For 13 crystals of space group I4/mmm that contain oxygen, we calculated band gaps with r2SCAN, using GPAW 26.7.0. The results are given in the following table. The crystal structures used here had been relaxed beforehand with PBE. The mean atomic mass requires no calculation of the crystal. It is obtained from the formula alone.

\begin{tabular}{lrr}
\hline
crystal & mean atomic mass (u) & band gap (eV) \\
\hline
Zr2N2O & 45.29 & 2.048 \\
Ba2SnO4 & 65.34 & 3.061 \\
Cd2SiO4 & 45.27 & 0.984 \\
Ba2ZrO4 & 61.41 & 3.613 \\
Ba2HfO4 & 73.88 & 3.853 \\
Ca2SiO4 & 24.61 & 4.927 \\
SrCaCo2O4 & 38.70 & 0.000 \\
CsO2 & 54.97 & 0.000 \\
Ga2SeO2 & 50.08 & 0.000 \\
Zn2SiO4 & 31.83 & 2.076 \\
Sr2RuO4 & 48.62 & 0.000 \\
Bi2SeO2 & 105.79 & 0.766 \\
Y2TeO2 & 67.48 & 1.438 \\
\hline
\end{tabular}

The 3 crystals that contain barium have a mean band gap of 3.509 eV, the others one of 1.224 eV. For these crystals, knowing the band gap says little about the mean atomic mass.